Each row is one of 10 crystals that contain cadmium. The volume per atom and transverse speed of sound come from calculations with MACE-MPA-0. The program was MACE 0.3.16.

| crystal | volume per atom (Å³) | transverse speed of sound (km/s) |
|---|---|---|
| CdSnSb2 (I-42d) | 35.90 | 1.45 |
| CdHgSeS (Pmm2) | 28.64 | 1.46 |
| Mg2ZnCdTe4 (Cm) | 34.02 | 1.75 |
| CdSnS3 (R-3) | 22.68 | 1.77 |
| MgCdGe2As4 (P222_1) | 25.98 | 2.05 |
| Nb2Cd3P4 (P-43m) | 22.69 | 2.11 |
| HfCdFe2Re2 (Pm) | 15.65 | 2.16 |
| ZrCdO3 (R32) | 13.91 | 2.41 |
| Mg2Zn2CdO5 (Imm2) | 13.15 | 2.78 |
| Mg6ZnCdS8 (P-1) | 18.05 | 3.47 |

Crystals with a larger volume per atom tend to have a lower transverse speed of sound. The rule is not strict. Mg6ZnCdS8 is an exception. Its volume per atom is larger than that of ZrCdO3 (18.05 Å³ against 13.91 Å³). Yet its transverse speed of sound is higher: 3.47 km/s against 2.41 km/s. The transverse speed of sound ranges from 1.45 km/s for CdSnSb2 to 3.47 km/s for Mg6ZnCdS8. The mean transverse speed of sound is 2.67 km/s for the 3 crystals that contain zinc, and 1.92 km/s for the rest.